Below you'll find lattice parameter a and density of states near the Fermi level for 8 crystals with the cubic perovskite structure. These are calculated values. I used Quantum ESPRESSO with LDA.

| crystal | a (Å) | DOS within 0.2 eV of the Fermi level (states/eV per atom) |
|---|---|---|
| KNbS3 | 4.7712 | 0.4 |
| RbAgF3 | 4.2611 | 0.3 |
| YCuO3 | 3.6959 | 0.2 |
| LaCuO3 | 3.7849 | 0.2 |
| CaFeO3 | 3.6702 | 0.2 |
| BaNbO3 | 4.0489 | 0.2 |
| SrFeO3 | 3.7465 | 0.2 |
| BaFeO3 | 3.8570 | 0.2 |

The largest lattice parameter a in the table belongs to KNbS3 (4.7712 Å). The smallest belongs to CaFeO3 (3.6702 Å). Lattice parameter a and density of states near the Fermi level tend to go together. Where the lattice parameter a is larger, the density of states near the Fermi level is usually higher too. Look at CaFeO3 3.6702 Å, SrFeO3 3.7465 Å, BaFeO3 3.8570 Å. One element goes down its group, and the lattice parameter a goes up every time. The mean lattice parameter a is 3.7579 Å for the 3 crystals that contain iron. For all others it is 4.1124 Å.